The Poisson's ratio and shear modulus of crystals that contain nitrogen, as calculated

For 10 crystals that contain nitrogen, I calculated the Poisson's ratio and shear modulus with PBEsol in the unnamed plane-wave code, and the results are in the table below.

\begin{tabular}{lrrr}
\hline
crystal & structure & Poisson's ratio & shear modulus (GPa) \\
\hline
ZrHf5N8 & I-4 & 0.42 & 23 \\
MgTiN2 & P3m1 & 0.42 & 33 \\
Zn3GaN4 & P-43m & 0.37 & 43 \\
HfIn3N4 & Pm-3m & 0.33 & 68 \\
VN & rock salt & 0.28 & 178 \\
Nb3MoN4 & P-6m2 & 0.28 & 182 \\
Sc3Ga2InN6 & Cm & 0.27 & 112 \\
TiMoN2 & Pnnm & 0.24 & 215 \\
BeAl2SiN4 & I-42m & 0.23 & 136 \\
Sc4AlN5 & C2/m & 0.20 & 160 \\
\hline
\end{tabular}

There is a tendency for a higher Poisson's ratio to come with a lower shear modulus. Against this, Nb3MoN4 has a higher Poisson's ratio than BeAl2SiN4 (0.28 against 0.23), while its shear modulus is higher: 182 GPa against 136 GPa.